**Comparing effective hole mass, effective electron mass and minimum direct gap across crystals that contain germanium**

We calculated effective hole mass, effective electron mass and minimum direct gap for 11 crystals that contain germanium. The method was LDA (VWN) and the program was FLEUR MaX-R8.1. The results are collected in the table below. A different method, rev-vdW-DF2, was used to relax the structures first. The mean atomic mass is not a calculated result. It follows directly from the formula of each crystal.

| crystal | structure | hole mass (mₑ) | electron mass (mₑ) | minimum direct gap (eV) | mean atomic mass (u) |
|---|---|---|---|---|---|
| GeBi4Te7 | P-3m1 | 0.1 | 0.105 | 0.36 | 150.1 |
| Ge3SnSe4 | Pm | 0.4 | 0.215 | 0.75 | 81.6 |
| Sc2Ge2Se5 | P-3m1 | 0.8 | 0.224 | 0.72 | 70.0 |
| Ge2SeS | P2_1/m | 0.5 | 0.240 | 1.02 | 64.1 |
| Ge2SeS | Pmn2_1 | 0.3 | 0.275 | 1.00 | 64.1 |
| Lu2Ge2O5 | P-3m1 | 1.8 | 0.356 | 0.83 | 63.9 |
| Ge4SeS3 | Pm | 0.5 | 0.256 | 1.08 | 58.2 |
| GeSnO2 | P4/nmm | 1.1 | 0.286 | 1.92 | 55.8 |
| Sc2Ge2S5 | P-3m1 | 0.6 | 0.352 | 0.86 | 43.9 |
| Zn2GeO3 | P3m1 | 1.9 | 0.272 | 1.04 | 41.9 |
| MgGeO2 | P4mm | 1.7 | 0.769 | 2.12 | 32.2 |

For most crystals here, the effective electron mass and the mean atomic mass change in opposite directions. A larger effective electron mass usually comes with a lower mean atomic mass. The tendency does not hold everywhere. Take Lu2Ge2O5 and Zn2GeO3. The effective electron mass of Lu2Ge2O5 is 0.356 mₑ and that of Zn2GeO3 is 0.272 mₑ, so Lu2Ge2O5 has the larger effective electron mass. Even so, the mean atomic mass of Lu2Ge2O5 is higher than that of Zn2GeO3, 63.9 u compared with 41.9 u. The largest effective electron mass in this set belongs to MgGeO2, and the smallest effective electron mass belongs to GeBi4Te7. Their values are 0.769 mₑ and 0.105 mₑ. For the effective electron mass, a mean of 0.421 mₑ holds for the 4 crystals that contain oxygen, and a mean of 0.238 mₑ for the others.